For 14 crystals that contain hafnium, the table gives the shear modulus and elastic constant C44 as calculated with optB88-vdW in CP2K 2026.2.

```
crystal          structure  shear modulus (GPa)  C44 (GPa)
HfO2                rutile                  106     103.42
Hf3SeS5                 R3                   28      11.49
HfVN2                P-6m2                  146     112.07
HfC              rock salt                  188     178.34
HfRu             CsCl type                   97      76.93
HfTiCN              P4/mmm                  197     189.41
Hf3Te5Se                R3                   19      10.33
Ba2HfO4             I4/mmm                   62      45.86
HfTiC2              P4/mmm                  180     168.63
Hf2CN4               P-3m1                   33      14.36
HfTiS4               P-3m1                   28      12.22
HfPbO3    cubic perovskite                   94      82.27
HfS2                P6_3mc                   24       7.25
HfPdSn        half-Heusler                   55      63.45
```

In most cases, where the shear modulus is higher, the elastic constant C44 is higher too. HfRu and HfPbO3 go against this tendency: HfRu has the higher shear modulus of the two (97 GPa against 94 GPa), yet its elastic constant C44, 76.93 GPa, is lower than that of HfPbO3, 82.27 GPa. Of the crystals in the table, HfTiCN has the highest shear modulus, 197 GPa, and Hf3Te5Se the lowest shear modulus, 19 GPa.